Below are 11 crystals of space group R-3. The band gaps shown for them are PBE results from Quantum ESPRESSO. One point on the geometry. The structures come from an earlier relaxation with PBEsol. The mean atomic mass needs no calculation of this kind. You can read it off the formula.

```
crystal     band gap (eV)  mean atomic mass (u)
Sc3BiO6              3.09                 43.98
NaBrF6               3.65                 27.11
SnPb6Te7             0.52                161.08
RbBrF6               4.04                 34.92
CsBrF6               4.08                 40.85
Pd3PtSe8             0.00                 95.51
KBrF6                3.94                 29.12
YCu3Te3              0.54                 94.62
LiBrF6               3.79                 25.10
Li2NbBiSe6           0.00                 78.96
TaNbAg2O6            1.46                 58.56
```

Put the band gap next to the mean atomic mass. Where the band gap is larger, the mean atomic mass is mostly lower. Compare CsBrF6 with NaBrF6. The band gap is 4.08 eV for CsBrF6 and 3.65 eV for NaBrF6. The mean atomic mass is 40.85 u for CsBrF6 and 27.11 u for NaBrF6. So here the trend breaks, since the mean atomic mass of CsBrF6 is higher. Take this series: LiBrF6 3.79 eV, NaBrF6 3.65 eV, KBrF6 3.94 eV, RbBrF6 4.04 eV, CsBrF6 4.08 eV. One element steps down its group. The band gap goes up at some steps and down at others. Take the 5 crystals that contain fluorine as one group. Their band gap averages 3.90 eV. Everything else averages 0.93 eV.